## A table of band gap, density and mean nearest-neighbour distance for crystals of two elements

The table below collects the band gap, density and mean nearest-neighbour distance for 9 crystals of two elements, computed with PBEsol0 in VASP 6.6.1. As for the mean atomic mass, that's read straight off the formula rather than computed.

```
crystal     structure  band gap (eV)  density (g/cm³)  mean nearest-neighbour distance (Å)  mean atomic mass (u)
MgS       zinc blende          5.162            2.103                                 2.44                    28
Li2O     antifluorite          7.331            2.119                                 1.97                    10
CaF2         fluorite         10.144            3.282                                 2.34                    26
BN        zinc blende          6.447            3.573                                 1.55                    12
MgO         rock salt          7.428            3.684                                 2.09                    20
CdS       zinc blende          2.685            4.871                                 2.52                    72
BAs       zinc blende          2.419            5.330                                 2.05                    43
ZnO         rock salt          3.449            7.096                                 2.12                    41
PbF2         fluorite          6.329            8.037                                 2.54                    82
```

If we look down the mean nearest-neighbour distance column, PbF2 has the largest mean nearest-neighbour distance, 2.54 Å, while BN has the smallest mean nearest-neighbour distance, 1.55 Å. Most of the time, the crystal with the larger mean nearest-neighbour distance is also the one with the higher mean atomic mass. One exception is CaF2 against BAs: CaF2 has the larger mean nearest-neighbour distance (2.34 Å against 2.05 Å), yet its mean atomic mass is lower, 26 u against 43 u.